Calculated minimum direct gaps of crystals that contain oxygen

For 9 crystals that contain oxygen, the minimum direct gaps were calculated with r2SCAN+D3(BJ), using GPAW. The results are given in the following table. The atomic positions and cell shapes were taken from an earlier relaxation with PBE. Values of the mean atomic mass were taken from the chemical formula and did not come from the calculations.

| crystal | structure | minimum direct gap (eV) | mean atomic mass (u) |
|---|---|---|---|
| NaLi7O4 | P-43m | 5.1 | 11 |
| Si3GeO8 | C2/m | 4.3 | 24 |
| GeO2 | P3_221 | 3.9 | 35 |
| MgZnO2 | R-3m | 3.4 | 30 |
| AlGa3O6 | Cm | 3.2 | 33 |
| LaCuO2 | R-3m | 2.8 | 59 |
| CdSeO4 | Cmcm | 2.6 | 43 |
| GeO2 | Pbcn | 2.0 | 35 |
| ZnO | wurtzite | 1.2 | 41 |

Crystals with a larger minimum direct gap generally had a lower mean atomic mass. An exception to this tendency was LaCuO2: its minimum direct gap was larger than that of GeO2 (Pbcn) (2.8 eV against 2.0 eV), yet its mean atomic mass was higher (59 u against 35 u). The minimum direct gap ranged from 1.2 eV for ZnO to 5.1 eV for NaLi7O4.